The numbers below are calculated, not measured: gap between filled and empty levels and defect formation energy for 10 point defects in crystals that contain magnesium, obtained with PBEsol in GPAW 26.7.0.

| crystal | crystal structure | defect | gap between filled and empty levels (eV) | defect formation energy (eV) |
|---|---|---|---|---|
| MgGeN2 | P3m1 | Ge interstitial, +1.6% biaxial strain in the (0001) plane, cell of 37 atoms | 0.0 | 4.516 |
| Mg6SiGe2 | Immm | H interstitial, cell of 37 atoms | 0.0 | 0.836 |
| Mg3Sb2 | C2/m | Mg vacancy (6-fold site), −2% biaxial strain in the (10-10) plane, cell of 29 atoms | 0.0 | 1.830 |
| MgSe3N | – | Mg vacancy, sheet, cell of 29 atoms | 0.0 | 3.143 |
| KNaMg2As2 | P4mm | Mg vacancy, cell of 23 atoms | 0.0 | 3.056 |
| Mg2NCl | R-3m | Mg vacancy, cell of 27 atoms | 0.1 | 4.821 |
| MgZn4CdO6 | Pmm2 | Zn interstitial, cell of 25 atoms | 0.2 | 2.374 |
| Mg2Zn4Te3Se3 | P3m1 | Mg interstitial, cell of 37 atoms | 0.4 | 0.961 |
| MgZnTe2 | P3m1 | Te vacancy (next to 3 Mg and 1 Zn), cell of 35 atoms | 1.1 | 2.900 |
| MgZnO2 | P3m1 | O vacancy (next to 1 Mg and 3 Zn), cell of 35 atoms | 2.1 | 4.289 |

The defect formation energy ranges from 0.836 eV for the H interstitial in Mg6SiGe2 up to 4.821 eV for the Mg vacancy in Mg2NCl. For these crystals, knowing the gap between filled and empty levels doesn't tell you much about the defect formation energy. Among the 3 crystals that contain nitrogen, the mean defect formation energy is 4.160 eV. The remaining crystals give 2.321 eV.

The defects are neutral, and their energies are for atoms exchanged with the pure elements.